### Calculated band gap and mean nearest-neighbour distance of crystals that contain lithium

Listed below are 18 crystals that contain lithium with their band gap and mean nearest-neighbour distance, as computed with PBE+D3(BJ) in CP2K. The column of mean atomic mass depends only on the formula of each crystal, not on the calculations.

```
crystal      structure  mean atomic mass (u)  band gap (eV)  mean nearest-neighbour distance (Å)
Li2HClO           Pnma                 13.27            5.2                                 1.63
Li2HIO            Pnma                 31.56            4.4                                 1.69
Li7InO4           Pmmm                 18.95            0.0                                 1.89
Li2O      antifluorite                  9.96            5.3                                 1.97
Li7AgO4          P-43m                 18.37            2.5                                 2.02
LiInO2            R-3m                 38.44            2.2                                 2.22
LiInS2          Pna2_1                 46.47            2.2                                 2.42
Li2S      antifluorite                 15.31            3.7                                 2.43
Li2Al3Ga          Pmmm                 27.42            0.0                                 2.53
NaLi3Cl4         Pm-3m                 23.20            6.1                                 2.60
NaLiCl2           R-3m                 25.21            5.6                                 2.63
LiHgP     half-Heusler                 79.50            0.0                                 2.63
Li3Bi            Fm-3m                 57.45            0.3                                 2.85
K3LiGe4           Pnma                 51.84            1.1                                 2.90
LiPb              Pmmn                107.07            0.0                                 2.99
LiPb              Amm2                107.07            0.0                                 3.02
KLiI2           P4/mmm                 74.96            3.5                                 3.29
Ca2LiTl        Heusler                 72.87            0.0                                 3.29
```

The mean atomic mass and the mean nearest-neighbour distance tend to increase together across the table. Li2HIO departs from this tendency: its mean atomic mass is higher than that of Li2S (31.56 u against 15.31 u), yet its mean nearest-neighbour distance is smaller (1.69 Å against 2.43 Å).